**Calculated maximum zone-centre phonon frequency without LO shift, volume per atom and density of crystals that contain hafnium**

For 6 crystals that contain hafnium, we calculated the maximum zone-centre phonon frequency without LO shift, volume per atom and density with SevenNet-l3i5, using SevenNet, and the results are collected in the table below.

```
crystal             max. phonon at Γ, no LO shift (cm⁻¹)  volume per atom (Å³)  density (g/cm³)
Zr2HfCrN4 (R3m)                                   489.46                11.294             8.62
Hf2NbAlN4 (I-4m2)                                 554.12                10.980            10.07
Hf3Ti3Si2C4 (P3m1)                                634.90                13.446             8.06
LiZrHfBiO6 (I-4)                                  793.30                13.495             7.16
Sc2Hf2O7 (Fd-3m)                                  794.85                12.173             6.93
ZrHfRu2O8 (C222)                                  804.86                13.436             6.18
```

The highest density in the table belongs to Hf2NbAlN4 (10.07 g/cm³), and the lowest belongs to ZrHfRu2O8 (6.18 g/cm³). There is a broad tendency for the density to be lower in crystals whose maximum zone-centre phonon frequency without LO shift is higher. An exception is Hf2NbAlN4: its maximum zone-centre phonon frequency without LO shift is higher than that of Zr2HfCrN4 (554.12 cm⁻¹ against 489.46 cm⁻¹), yet its density is higher (10.07 g/cm³ against 8.62 g/cm³). Averaged over the 3 crystals that contain oxygen, the density is 6.76 g/cm³, compared with 8.92 g/cm³ for the remaining ones.